# Mean nearest-neighbour distance, minimum direct gap and density for a set of crystals of space group R3m

This table gives the mean nearest-neighbour distance, minimum direct gap and density of 13 crystals of space group R3m. The figures were calculated, using MS2 within VASP 6.6.1. The mean atomic mass is simply read off from the formula of each crystal, not obtained from the calculations.

| crystal | mean atomic mass (u) | mean nearest-neighbour distance (Å) | minimum direct gap (eV) | density (g/cm³) |
|---|---|---|---|---|
| MgGaInO4 | 38.98 | 1.98 | 2.55 | 5.59 |
| InGaZnO4 | 44.85 | 1.98 | 1.33 | 6.39 |
| ScInN2 | 46.95 | 2.12 | 1.26 | 5.16 |
| ZnBeS2 | 34.63 | 2.15 | 3.76 | 3.43 |
| AlBAs2 | 46.91 | 2.18 | 1.11 | 4.29 |
| GaAlP2 | 39.66 | 2.36 | 2.40 | 3.25 |
| Ga2AsP | 61.34 | 2.38 | 1.50 | 4.80 |
| Al2AsP | 39.96 | 2.39 | 2.59 | 3.07 |
| AlInP2 | 50.94 | 2.41 | 2.10 | 3.69 |
| ZnSe | 72.18 | 2.44 | 1.73 | 5.32 |
| AlInAs2 | 72.91 | 2.50 | 0.99 | 4.75 |
| In2AsP | 83.88 | 2.58 | 0.41 | 5.16 |
| InAlSb2 | 96.33 | 2.71 | 0.85 | 5.02 |

The minimum direct gap ranges from 0.41 eV for In2AsP up to 3.76 eV for ZnBeS2. There is a tendency, rather than a strict rule, for a larger minimum direct gap to accompany a lower mean atomic mass. One case running against this is ZnSe, whose minimum direct gap (1.73 eV) exceeds that of AlBAs2 (1.11 eV) while its mean atomic mass (72.18 u) is higher than that of AlBAs2 (46.91 u). Averaged over the 7 crystals that contain indium, the minimum direct gap is 1.36 eV. For the remaining crystals it is 2.18 eV. The series Al2AsP 2.59 eV, Ga2AsP 1.50 eV, In2AsP 0.41 eV replaces one element by the next one down its group, and the minimum direct gap drops each time.